## Table of minimum optical phonon frequency, elastic constant C11 and Poisson's ratio for crystals that contain selenium

We calculate the minimum optical phonon frequency, elastic constant C11 and Poisson's ratio of 14 crystals that contain selenium. We use PBE and run the calculations in VASP. The table below shows the results.

\begin{tabular}{lrrrr}
\hline
crystal & structure & min. optical phonon at Γ (cm⁻¹) & C11 (GPa) & Poisson's ratio \\
\hline
Hg4Te3Se & P-43m & 12.78 & 45.43 & 0.34 \\
InCuSe2 & P6\_3/mmc & 10.61 & 51.12 & 0.40 \\
Mg2HgTe2Se & I-4m2 & 28.46 & 61.08 & 0.34 \\
Cd2TeSe & R3m & 32.03 & 61.71 & 0.34 \\
ZnCd2Te2Se & P3m1 & 28.86 & 65.15 & 0.32 \\
CdSe & wurtzite & 35.11 & 65.46 & 0.35 \\
Zn2Cd2Te3Se & R3m & 26.44 & 67.75 & 0.31 \\
Mg5Te2SeS2 & I-4m2 & 41.06 & 70.94 & 0.34 \\
ZnCdSe2 & P-4m2 & 51.29 & 81.16 & 0.32 \\
Ge2SnTeSe2 & P3m1 & 51.20 & 84.95 & 0.23 \\
Cd2PbSe3 & P-3m1 & 32.12 & 86.60 & 0.31 \\
Zn5Te2SeS2 & I-4m2 & 39.87 & 98.37 & 0.29 \\
MgCd2Se2S & P-3m1 & 42.86 & 110.34 & 0.28 \\
CaTiSeO2 & P3m1 & 143.52 & 138.77 & 0.33 \\
\hline
\end{tabular}

The minimum optical phonon frequency ranges from 10.61 cm⁻¹ for InCuSe2 to 143.52 cm⁻¹ for CaTiSeO2. Crystals with a higher elastic constant C11 mostly have a higher minimum optical phonon frequency as well. An exception is Zn2Cd2Te3Se against Cd2TeSe. Its elastic constant C11 is higher (67.75 GPa against 61.71 GPa), yet its minimum optical phonon frequency is lower (26.44 cm⁻¹ against 32.03 cm⁻¹). We see the same break with Cd2PbSe3 and Mg5Te2SeS2. For Cd2PbSe3, the elastic constant C11 is 86.60 GPa and the minimum optical phonon frequency is 32.12 cm⁻¹. For Mg5Te2SeS2, the elastic constant C11 is 70.94 GPa and the minimum optical phonon frequency is 41.06 cm⁻¹. So Cd2PbSe3 has the higher elastic constant C11, yet its minimum optical phonon frequency is lower.